Calculated lattice parameter a and elastic constant C12 of crystals with the spinel structure

For 7 crystals with the spinel structure, the lattice parameter a and elastic constant C12 were calculated with SevenNet-0 using SevenNet 0.13.0. The results are collected in the following table.

```
crystal    a (Å)  C12 (GPa)
ZnAl2S4  10.0916       68.0
MgAl2S4  10.2265       66.4
Sc2CdO4   9.0941      109.4
In2FeO4   9.0991      108.7
Al2CdS4  10.3761       75.0
CaRh2O4   8.9736      155.0
Sc2ZnO4   8.8262      111.7
```

The largest lattice parameter a in the table belongs to Al2CdS4 (10.3761 Å), the smallest to Sc2ZnO4 (8.8262 Å). There is a general tendency for the lattice parameter a to be smaller in crystals with a higher elastic constant C12. One departure from the trend concerns Al2CdS4 and ZnAl2S4. With an elastic constant C12 of 75.0 GPa, Al2CdS4 lies above ZnAl2S4 at 68.0 GPa, but its lattice parameter a, 10.3761 Å, is larger than that of ZnAl2S4, 10.0916 Å. Among the crystals in the table, 3 contain sulfur. Their mean lattice parameter a is 10.2314 Å, while that of the rest is 8.9982 Å.